For 6 crystals that contain lanthanum we computed the mean nearest-neighbour distance, c-axis lattice thermal conductivity at 300 K and density with PET-OMat-S+D3(BJ) in UPET 0.3.1, and the results are collected in the table.

```
crystal  structure  mean nearest-neighbour distance (Å)  c-axis lattice thermal conductivity at 300 K (W/(m K))  density (g/cm³)
LaScO3       P-6m2                                2.221                                                    10.9            4.149
LaLuO3       P-6m2                                2.287                                                    12.6            6.097
LaYO3        P-6m2                                2.335                                                    14.1            4.459
La2SO2       P-3m1                                2.533                                                     8.6            5.850
LaSF        P4/nmm                                2.686                                                     4.7            5.621
LaSCl       P4/nmm                                2.877                                                     2.6            4.943
```

Crystals with a higher c-axis lattice thermal conductivity at 300 K tend to have a smaller mean nearest-neighbour distance, though this is not a strict rule. The tendency does not hold for LaYO3 and LaScO3. The c-axis lattice thermal conductivity at 300 K of LaYO3 is higher, 14.1 W/(m K) compared with 10.9 W/(m K), but its mean nearest-neighbour distance, 2.335 Å, is larger than that of LaScO3, 2.221 Å.

If we split the table into the 3 crystals that contain sulfur and the rest, the mean c-axis lattice thermal conductivity at 300 K comes out at 5.3 W/(m K) and 12.5 W/(m K) respectively. In the c-axis lattice thermal conductivity at 300 K column the two ends are LaYO3 and LaSCl: LaYO3 has the highest c-axis lattice thermal conductivity at 300 K with 14.1 W/(m K), and LaSCl the lowest c-axis lattice thermal conductivity at 300 K with 2.6 W/(m K).